Calculated mean nearest-neighbour distance and surface energy for films with (010) faces

So what we're looking at is mean nearest-neighbour distance and surface energy for 13 films with (010) faces, all calculated with PET-OMat-S in UPET.

| crystal | crystal structure | film | mean nearest-neighbour distance (Å) | surface energy (J/m²) |
|---|---|---|---|---|
| NbMo(010) | Cmmm | 11.4 Å | 2.7398 | 2.4 |
| Ge5Te4S(010) | Cm | 8.3 Å | 2.6720 | 0.2 |
| TiAlAs(010) | Fdd2 | 11.1 Å | 2.6203 | 1.4 |
| TaNbAsP(010) | Imm2 | 5.1 Å | 2.5318 | 2.4 |
| TiPtSi2(010) | Pmn2_1 | 10.9 Å | 2.5152 | 1.5 |
| Pd5PtSi3(010) | Amm2 | 11.2 Å | 2.4336 | 1.4 |
| FeCo(010) | Cmmm | 12.1 Å | 2.4288 | 2.3 |
| PdPtSiGe(010) | P2_1/m | 7.2 Å | 2.4142 | 1.1 |
| TaVP2(010) | Imm2 | 6.6 Å | 2.3940 | 2.5 |
| TiAl2CoNi2(010) | Amm2 | 8.1 Å | 2.3757 | 1.7 |
| YScInN3(010) | Imm2 | 7.0 Å | 2.2948 | 0.9 |
| Sc3InN4(010) | C2/m | 6.5 Å | 2.0911 | 2.1 |
| NaAlO2(010) | Pna2_1 | 10.6 Å | 1.8807 | 1.4 |

So here the surface energy doesn't follow the mean nearest-neighbour distance in any obvious way. Among these crystals, NbMo(010) has the largest mean nearest-neighbour distance, 2.7398 Å, while NaAlO2(010) has the smallest, 1.8807 Å. So two crystals can match in mean nearest-neighbour distance and still differ in surface energy: PdPtSiGe(010) and TaVP2(010) have 2.4142 Å and 2.3940 Å, but 1.1 J/m² and 2.5 J/m².